Density of states near the Fermi level and work function across films with (001) faces

Below are 6 films with (001) faces with their density of states near the Fermi level and work function, each calculated with PBEsol using CP2K. All calculations use structures relaxed earlier with r2SCAN.

```
crystal        crystal structure    film  DOS within 0.2 eV of the Fermi level (states/eV per atom)  work function (eV)
TaNiB2(001)                 Pnma  12.2 Å                                                       0.49                 5.1
LiCoAs(001)               P4/nmm   6.1 Å                                                       0.87                 3.0
Pd(001)                    Fd-3m   4.8 Å                                                       1.92                 5.0
Cd(001)                   I4/mmm  13.1 Å                                                       0.45                 3.8
NiRuSiGe(001)               P2_1   9.3 Å                                                       0.45                 4.7
Cu(001)                      fcc   8.9 Å                                                       0.32                 4.6
```

The density of states near the Fermi level ranges from 0.32 states/eV per atom for Cu(001) to 1.92 states/eV per atom for Pd(001). No clear trend links density of states near the Fermi level and work function across these crystals.